## Calculated band gaps of crystals of four elements

The data cover 10 crystals of four elements. Their band gaps were computed in GPAW at the MS2 level. The crystal structures had been relaxed with PBE before these calculations. The column with the mean atomic mass comes from the formula alone.

```
crystal,structure,mean atomic mass (u),band gap (eV)
Y2GaInO6,P-6m2,46,2.4
BaSrSO,P4/mmm,68,2.1
ZrMn2SnO6,R3,42,1.1
BaCu2PI,I4mm,84,0.4
BaCu2PBr,I4mm,75,0.2
TaNbCN,P3m1,75,0.0
In2NiCu2Au,P-6m2,102,0.0
CoNiIr2Si4,Pm,77,0.0
NiCuAgSn,Pmn2_1,87,0.0
RuMoSiGe,Pmm2,74,0.0
```

Split the table by whether the crystals contain oxygen. The 3 that do have a mean band gap of 1.9 eV. The others average 0.1 eV. Crystals with a higher mean atomic mass mostly have a smaller band gap. This is a tendency, and exceptions occur. BaCu2PI and RuMoSiGe go against this tendency. BaCu2PI has the higher mean atomic mass of the two (84 u against 74 u). Yet its band gap is larger (0.4 eV against 0.0 eV).